For this exercise we took 12 crystals of space group Ibam and calculated their band gaps with PBE, using GPAW. The results are in the table. Unlike the other columns, the mean atomic mass needed no calculation. We worked it out from the formula.

```
crystal    band gap (eV)  mean atomic mass (u)
ZnSiO3             3.421                  28.3
Ba2SeI2            2.602                 121.5
ZnGeO3             2.353                  37.2
K2ZnTe2            2.073                  79.8
K2CdAu4S4          2.030                 100.6
Na2ZnSe2           1.811                  53.9
Mg7GeN6            1.465                  23.3
Cs2MnS2            1.216                  77.0
Rb2MnSe2           1.115                  76.8
Rb2MnS2            1.098                  58.0
K2MnTe2            0.832                  77.7
Ca2ZnBi2           0.000                 112.7
```

Looking down the band gap column, we found the largest value for ZnSiO3 (3.421 eV) and the smallest for Ca2ZnBi2 (0.000 eV). In this set of crystals, the band gap told us little about the mean atomic mass. We saw no clear pattern between them. The 4 crystals that contain manganese had a mean band gap of 1.065 eV. For the other crystals the mean was 1.969 eV.